The table lists the maximum atomic spin moment and maximum gap near the Fermi level of 9 point defects in crystals that contain silicon, calculated with HSE06 in VASP 6.6.1. Before these calculations, the structures were relaxed with PBE.

\begin{tabular}{lrrrr}
\hline
crystal & crystal structure & defect & max. spin moment of an atom (μB) & max. gap near the Fermi level (eV) \\
\hline
SiO2 & I-42d & Al-doped, +1\% biaxial strain in the (001) plane, cell of 24 atoms & 0.17 & 6.7 \\
Si3N4 & I-43d & 16.7\% Al & 0.12 & 4.7 \\
Si3Ge3N8 & R3 & B-doped, cell of 28 atoms & 0.11 & 3.9 \\
SiGeO4 & Cmmm & B-doped, cell of 24 atoms & 0.30 & 3.6 \\
Zr2SiGeO8 & I-4 & Ta-doped, cell of 24 atoms & 0.77 & 3.4 \\
Si2GeN4 & I-42d & Si vacancy, cell of 27 atoms & 0.55 & 2.1 \\
Si2N2O & Cmc2\_1 & N vacancy, cell of 39 atoms & 0.18 & 2.0 \\
OsSi & P2\_13 & 25\% Co & 1.44 & 0.5 \\
TiSi5C6 & P3m1 & 16.7\% B & 0.50 & 0.3 \\
\hline
\end{tabular}

The maximum gap near the Fermi level ranges from 0.3 eV for TiSi5C6 with 16.7% B to 6.7 eV for Al-doped SiO2. Where the maximum atomic spin moment is larger, the maximum gap near the Fermi level is mostly smaller. Compare Al-doped SiO2 with B-doped Si3Ge3N8: the maximum atomic spin moment is 0.17 μB and 0.11 μB respectively, so Al-doped SiO2 has the larger maximum atomic spin moment, yet its maximum gap near the Fermi level is larger (6.7 eV against 3.9 eV).